### Calculated band gap, ionisation energy and electron affinity of films that contain nitrogen

We calculated the band gap, ionisation energy and electron affinity of 7 films that contain nitrogen with LDA in SIESTA. The results are collected in the table. The structures used here had been relaxed with PBE in a previous step.

```
crystal         crystal structure    film  band gap (eV)  ionisation energy (eV)  electron affinity (eV)
AlIn2N3(100)               Cmc2_1   5.1 Å          0.275                   4.953                    4.68
ZnGeN2(11-20)                 R3m   9.7 Å          0.294                   5.628                    5.33
Sc2AlInN4(010)               C2/m   7.9 Å          0.620                   4.117                    3.50
Nb3N5(001)                   Cmcm  15.5 Å          0.807                   4.913                    4.11
Sc2InN3(110)               I4/mmm   9.2 Å          1.010                   4.279                    3.27
InAlN2(11-20)                P3m1   6.7 Å          1.160                   5.638                    4.48
Mg3PN(100)                   Pnma  11.8 Å          1.276                   3.284                    2.01
```

Crystals with a higher ionisation energy mostly have a larger electron affinity as well. Sc2InN3(110) does not follow this tendency: its ionisation energy is higher than that of Sc2AlInN4(010) (4.279 eV compared with 4.117 eV), yet its electron affinity is smaller (3.27 eV compared with 3.50 eV).